**Surface energy and mean nearest-neighbour distance for a set of films with (100) faces that contain silicon**

Calculated values of surface energy and mean nearest-neighbour distance are reported here for 11 films with (100) faces that contain silicon. All calculations used PBE as implemented in VASP 6.6.1.

```
crystal          crystal structure    film  surface energy (J/m²)  mean nearest-neighbour distance (Å)
LaTaSi2O8(100)               I-4m2   6.9 Å                  0.423                                1.741
MgSiO3(100)                   C2/m   5.2 Å                  0.876                                1.781
HfCoNiSi2(100)               I-4m2   3.7 Å                  2.078                                2.258
Co3Ni2Si10(100)               C2/m  11.0 Å                  1.695                                2.298
CoNiSi4(100)                  Pmmn   5.7 Å                  1.571                                2.314
Co2NiSi6(100)               I4/mmm   7.6 Å                  1.580                                2.315
PdPtSi2(100)                Pmn2_1   5.3 Å                  1.343                                2.401
CaNi2Si2(100)               I4/mmm   6.0 Å                  1.353                                2.405
TiVSi3Ge(100)                   C2   4.2 Å                  1.506                                2.506
TiTaSi2(100)                  Cmmm   7.1 Å                  1.954                                2.587
HfSiTe(100)                 P4/nmm   7.3 Å                  1.390                                2.658
```

HfCoNiSi2(100) has the highest surface energy, at 2.078 J/m². LaTaSi2O8(100) has the lowest, at 0.423 J/m². No clear relation between mean nearest-neighbour distance and surface energy is seen in this table.